Crystals of space group Fm-3m and their calculated elastic constant C11, maximum zone-centre phonon frequency without LO shift, elastic constant C12 and density

We calculate the elastic constant C11, maximum zone-centre phonon frequency without LO shift, elastic constant C12 and density of 11 crystals of space group Fm-3m with MACE-MPA-0, using MACE, and collect the values in the table below.

| crystal | C11 (GPa) | max. phonon at Γ, no LO shift (cm⁻¹) | C12 (GPa) | density (g/cm³) |
|---|---|---|---|---|
| Li3Ga | 29.6 | 363.7 | 18.82 | 2.313 |
| Li6CuCl8 | 38.0 | 351.4 | 28.70 | 2.342 |
| Ba2CdOsC6 | 84.8 | 699.1 | 53.28 | 6.415 |
| Sr2MgReS6 | 91.9 | 417.8 | 39.49 | 4.284 |
| Sc6Ga2O | 123.8 | 407.7 | 54.65 | 4.182 |
| Sr2NbAgO6 | 135.0 | 745.7 | 121.77 | 5.543 |
| Ca2LiOsO6 | 137.5 | 807.2 | 76.89 | 5.327 |
| Ba2MgTeO6 | 157.8 | 663.8 | 77.43 | 6.182 |
| Sr2HgOsO6 | 180.0 | 770.4 | 83.44 | 7.371 |
| Mg6MnO8 | 230.9 | 573.9 | 86.51 | 3.548 |
| KNb2BiO6 | 273.0 | 691.5 | 98.44 | 6.476 |

- Where the maximum zone-centre phonon frequency without LO shift is higher, the density is mostly higher too.
- The tendency does not hold for Ca2LiOsO6 and KNb2BiO6. With 807.2 cm⁻¹ against 691.5 cm⁻¹, Ca2LiOsO6 has the higher maximum zone-centre phonon frequency without LO shift, yet its density is lower: 5.327 g/cm³ against 6.476 g/cm³.
- Averaged over the 3 crystals that contain lithium, the density is 3.327 g/cm³, compared with 5.500 g/cm³ for the rest.